## Computed minimum direct gap, ionisation energy and electron affinity of sheets that contain sulfur

Here we have 9 sheets that contain sulfur, and the table gives their minimum direct gap, ionisation energy and electron affinity as we calculate them with LDA in GPAW 26.7.0. The structures we start from come out of an earlier relaxation with PBE+D3(BJ), not with the method used here.

```
crystal                      form  minimum direct gap (eV)  ionisation energy (eV)  electron affinity (eV)
Li3AlGa2S6               3 layers                    2.047                     6.8                    4.87
SiS2                     2 layers                    3.157                     6.6                    3.59
ZrS2                     2 layers                    1.407                     6.5                    5.73
ZrHfS4                   2 layers                    0.828                     6.5                    5.68
HfS2        turned 180°, S over S                    1.705                     6.5                    5.64
ZrHf2TiS8                2 layers                    0.423                     6.3                    5.92
Bi2S3         parallel, S over Bi                    0.678                     6.3                    5.62
Zr2Se3S                  2 layers                    0.236                     5.8                    5.65
WMoS4                    2 layers                    1.642                     5.6                    4.46
```

When the electron affinity goes up, the minimum direct gap mostly goes down. Not every pair follows it. ZrS2 has an electron affinity of 5.73 eV and Bi2S3 one of 5.62 eV, but the minimum direct gap of ZrS2 is 1.407 eV, which is larger than the 0.678 eV of Bi2S3. For ZrS2 we find an electron affinity of 5.73 eV and a minimum direct gap of 1.407 eV. For Zr2Se3S the electron affinity is about the same, 5.65 eV, but the minimum direct gap is clearly different, 0.236 eV.